# Table: minimum optical phonon frequency and density for crystals of four elements

The table below lists the minimum optical phonon frequency and density of 6 crystals of four elements, which I calculated with SevenNet-l3i5 in SevenNet.

```
crystal,min. optical phonon at Γ (cm⁻¹),density (g/cm³)
AlGa3In2N6 (Cm),92,5.89
Zn2CdHg3Te6 (P3m1),16,6.48
KNb2BiO6 (I-42m),-80,6.57
Hf2NbPb3O9 (P4/mmm),-91,9.46
SrCaTa2O6 (P4/mmm),-130,7.34
Sr2TiSnO6 (Pmm2),-141,5.52
```

I can make out no clear relation between minimum optical phonon frequency and density in this table.

Negative numbers in the frequency column are not physical frequencies below zero. They stand for imaginary frequencies, and these indicate that the structure is unstable in this form.